Calculations were carried out with UPET at the PET-OMat-S level for 21 point defects in crystals that contain thorium. The change in volume per atom and distance to the site's neighbours obtained are listed below.

| crystal | crystal structure | defect | change in volume (%) | mean distance to neighbours (Å) |
|---|---|---|---|---|
| ThPt2 | cubic Laves | La-doped, cell of 24 atoms | 0.11 | 3.292 |
| ThSc3As4 | Pm-3m | La-doped, cell of 32 atoms | 0.27 | 2.859 |
| ThOs2B2 | Fddd | 25% Ir | 0.03 | 2.158 |
| ThAu | Cmcm | Hf-doped, cell of 24 atoms | -2.03 | 2.995 |
| Th5Bi3 | P6_3/mcm | 8.33% Sn | -0.21 | 3.450 |
| ThHf2O6 | P-31m | 2.78% N | 0.36 | 2.229 |
| ThIrSi3 | I4mm | 16.7% Ga, −2% biaxial strain in the (001) plane | 1.24 | 2.571 |
| Th2Zn | I4/mcm | 25% Cd | 2.62 | 2.807 |
| ThAl2 | cubic Laves | Ge-doped, cell of 24 atoms | -0.30 | 2.910 |
| ThAl8Pd4 | I4/mmm | Fe-doped, cell of 26 atoms | -1.36 | 2.622 |
| ThB6 | Pm-3m | Hf-doped, cell of 28 atoms | -0.16 | 3.078 |
| Th2SiGeO8 | I-4m2 | In-doped, cell of 48 atoms | 1.99 | 2.035 |
| ThIr | Cmcm | Ga-doped, cell of 24 atoms | 1.08 | 3.079 |
| ThNi | Pnma | Cu-doped, cell of 32 atoms | 0.46 | 2.926 |
| ThGeO4 | I4_1/amd | La-doped, cell of 36 atoms | 0.96 | 2.499 |
| Th2Ga | I4/mcm | Zn-doped, cell of 24 atoms | -0.43 | 3.134 |
| ThGaRh | P-62m | 11.1% Zr | -1.77 | 3.056 |
| ThGeSe | I4/mmm | 25% Cl | -0.51 | 3.092 |
| ThPt2Si2 | Immm | 10% Fe, −1.2% biaxial strain in the (100) plane | -0.83 | 2.381 |
| ThPd | Pnma | Au-doped, cell of 32 atoms | 0.52 | 3.098 |
| ThTc2Si2 | I4/mmm | Sr-doped, +1.6% biaxial strain in the (001) plane, cell of 25 atoms | 1.26 | 3.332 |

- Among the crystals listed, the change in volume per atom is largest for Th2Zn with 25% Cd, at 2.62 %, and smallest for Hf-doped ThAu, at -2.03 %.
- Within this table, the change in volume per atom shows no recognisable trend with the distance to the site's neighbours.
- A pair with closely matching distances to the site's neighbours is formed by ThIrSi3 with 16.7% Ga (2.571 Å) and Fe-doped ThAl8Pd4 (2.622 Å). Their changes in volume per atom are nevertheless clearly apart, at 1.24 % and -1.36 %.